Here we gather the calculated mean nearest-neighbour distance, band gap and density of 12 crystals that contain chlorine. Every value was obtained with rev-vdW-DF2 using VASP 6.6.1.

| crystal | structure | mean nearest-neighbour distance (Å) | band gap (eV) | density (g/cm³) |
|---|---|---|---|---|
| YCl | CsCl type | 2.98 | 0.00 | 5.08 |
| PbCl2 | Cmce | 2.91 | 2.77 | 4.89 |
| YbGeBiCl | R3m | 2.79 | 0.58 | 7.08 |
| PdBrCl | R-3m | 2.58 | 0.00 | 5.53 |
| NiPbCl4 | C2/m | 2.50 | 0.97 | 4.69 |
| CrWP2Cl2 | P-6m2 | 2.44 | 0.00 | 6.27 |
| NbMnCl6 | P-31m | 2.43 | 0.00 | 3.07 |
| Cr2Br3Cl3 | R3 | 2.41 | 1.42 | 3.87 |
| CrCl3 | R-3 | 2.34 | 1.60 | 3.01 |
| BeCl2 | CdI2 type | 2.26 | 5.80 | 2.57 |
| SiSeCl2 | C2/m | 2.22 | 0.00 | 3.19 |
| MnBeAsCl | Cm | 2.19 | 0.00 | 4.04 |

If we order the crystals by density, we see that those with a higher density mostly also have a larger mean nearest-neighbour distance, though not in every case. A counterexample is provided by CrWP2Cl2, whose density of 6.27 g/cm³ is higher than the 4.89 g/cm³ of PbCl2, while its mean nearest-neighbour distance (2.44 Å) is nevertheless smaller than the 2.91 Å of PbCl2.